# Computed values of band gap, electron affinity and ionisation energy across films that contain tellurium

The following table contains 17 films that contain tellurium. For each, the band gap, electron affinity and ionisation energy were computed with HSE06@PBE in GPAW. The geometries were taken from an earlier relaxation carried out with LDA.

```
crystal           crystal structure                     film  band gap (eV)  electron affinity (eV)  ionisation energy (eV)
MgSnTeS(11-20)                  R3m                   18.3 Å           0.81                   3.446                   4.256
GeSnTe2(010)                     Cm                    6.4 Å           0.56                   4.033                   4.597
SnPbTe2(11-20)                 R-3m                    8.9 Å           0.92                   3.707                   4.631
Ge5Te4S(010)                     Cm                    4.1 Å           0.85                   3.804                   4.651
Pb3TeSeS(11-20)                P3m1                    4.3 Å           1.98                   3.086                   5.067
Ga2Te3(010)                      Cc                   14.2 Å           0.95                   4.193                   5.146
ZnHg2Te2Se(010)                   –  13 Å, Se at the surface           1.13                   4.230                   5.359
ZnHg2Te2S(010)                    –   13 Å, S at the surface           0.92                   4.488                   5.405
Zn2CdHg2Te5(010)                 Cm                    6.6 Å           2.05                   3.404                   5.450
Zr2TeSO2(100)                  P2_1                    5.8 Å           2.03                   3.470                   5.498
ZnTe(110)               zinc blende                   12.7 Å           2.59                   2.959                   5.551
CdTe(110)               zinc blende                    6.8 Å           2.22                   3.391                   5.607
AgInTe2(110)                  I-42d                    4.5 Å           2.29                   3.509                   5.795
AlAgTe2(110)                  I-42d                   11.0 Å           2.10                   3.767                   5.866
MgCdTe2(11-20)                 P3m1                    6.8 Å           2.99                   3.041                   6.030
Zn2TeSe(11-20)                 P3m1                    6.1 Å           2.93                   3.200                   6.132
Cs2TeCl6(111)                 Fm-3m                    5.8 Å           3.38                   3.044                   6.423
```

In general, the electron affinity is smaller where the band gap is larger, with some exceptions. Not every pair follows the trend, however. ZnHg2Te2Se(010) has a larger band gap than MgSnTeS(11-20), with 1.13 eV compared with 0.81 eV, but its electron affinity of 4.230 eV is larger than the 3.446 eV of MgSnTeS(11-20). The mean electron affinity is 4.041 eV for the 3 crystals that contain mercury and 3.475 eV for all other crystals in the table.